Here are 15 point defects in crystals that contain zinc with their substitution energy and maximum gap near the Fermi level. The values come from PBEsol calculations run in the unnamed code.

```
crystal	crystal structure	defect	substitution energy (eV)	max. gap near the Fermi level (eV)
ZnAg2SiO4	Pc	Hg-doped, cell of 32 atoms	2.75	0.314
ZnCu2GeS4	I-42m	Ga-doped, cell of 40 atoms	-0.74	0.477
MgZn7O8	Amm2	Al-doped, cell of 32 atoms	-2.85	0.887
Zn5HgSeS5	P3m1	Te-doped, cell of 48 atoms	1.17	0.950
Mg2Zn3CdO6	Cm	La-doped, cell of 36 atoms	-0.45	1.040
CdZnS2	R3m	Al-doped, cell of 32 atoms	0.58	1.075
ZnS	wurtzite	C-doped, cell of 48 atoms	6.18	1.230
MgZn2O3	I-4m2	Y-doped, −2.4% biaxial strain in the (001) plane, cell of 30 atoms	-0.52	1.295
ZnCdSn2O6	R3	Ta-doped, cell of 40 atoms	-3.20	1.379
InGaZnO4	R3m	Li-doped, cell of 49 atoms	3.30	1.388
ZnGa2O4	spinel	Bi-doped, cell of 28 atoms	3.88	1.540
ZnGeO3	Pnma	Si-doped, cell of 40 atoms	-2.74	2.104
TiZnO3	R-3	Ag-doped, cell of 40 atoms	3.71	2.141
Mg5Zn2O7	C2/m	In-doped, cell of 42 atoms	2.19	2.532
ZnSiN2	I-42d	Al-doped, cell of 32 atoms	0.15	3.047
```

At the top end for substitution energy is C-doped ZnS with 6.18 eV. At the bottom is Ta-doped ZnCdSn2O6 with -3.20 eV. Comparing the maximum gap near the Fermi level with the substitution energy across the table, there is no clear pattern. For the defect energies, the atoms are taken from or given to the pure elements, and the defects carry no charge.